## A computational survey of maximum zone-centre phonon frequency without LO shift and mean nearest-neighbour distance in crystals of space group P3m1

This table collects rev-vdW-DF2 results for the maximum zone-centre phonon frequency without LO shift and mean nearest-neighbour distance of 9 crystals of space group P3m1. I performed the calculations with VASP 6.6.1.

| crystal | max. phonon at Γ, no LO shift (cm⁻¹) | mean nearest-neighbour distance (Å) |
|---|---|---|
| BSb | 562 | 2.262 |
| GePbC2 | 602 | 2.056 |
| MoSeS | 377 | 2.468 |
| GaIn3Te2Se2 | 233 | 2.711 |
| TiSO | 477 | 2.132 |
| PtSO | 433 | 2.222 |
| ZrPtSe2S2 | 311 | 2.530 |
| Ag2PbBiI | 128 | 2.947 |
| HfTiS4 | 347 | 2.486 |

At the upper end of the maximum zone-centre phonon frequency without LO shift values lies GePbC2 with 602 cm⁻¹. At the lower end lies Ag2PbBiI with 128 cm⁻¹. In general, the mean nearest-neighbour distance is smaller where the maximum zone-centre phonon frequency without LO shift is higher, although the trend is not strict. An exception: BSb has a higher maximum zone-centre phonon frequency without LO shift than TiSO (562 cm⁻¹ against 477 cm⁻¹), yet its mean nearest-neighbour distance of 2.262 Å is larger than the 2.132 Å of TiSO.